For 6 crystals that contain phosphorus, the effective electron mass and minimum direct gap given below were calculated with MGGAC, using VASP. Before these calculations, the structures had been relaxed with r2SCAN. The column of mean atomic mass depends only on the formula of each crystal, not on the calculations.

\begin{tabular}{lrrr}
\hline
crystal & mean atomic mass (u) & electron mass (mₑ) & minimum direct gap (eV) \\
\hline
In3AsP2 (Imm2) & 80.2 & 0.100 & 1.47 \\
Al4InSb4P (I-4) & 74.1 & 0.328 & 2.20 \\
Sn3P4 (P-43m) & 68.6 & 0.359 & 1.60 \\
Al5InP6 (P3m1) & 36.3 & 0.368 & 2.79 \\
Al2GaPN2 (Cm) & 30.4 & 0.341 & 0.80 \\
Si3P4 (P-43m) & 29.7 & 0.411 & 1.14 \\
\hline
\end{tabular}

- In general, the mean atomic mass is lower where the effective electron mass is larger.
- Although Sn3P4 has a larger effective electron mass than Al2GaPN2 (0.359 mₑ and 0.341 mₑ), its mean atomic mass of 68.6 u is higher than the 30.4 u of Al2GaPN2.
- The effective electron mass is largest for Si3P4, at 0.411 mₑ, and smallest for In3AsP2, at 0.100 mₑ.
- The 3 crystals that contain indium have a mean effective electron mass of 0.265 mₑ, the others a mean of 0.370 mₑ.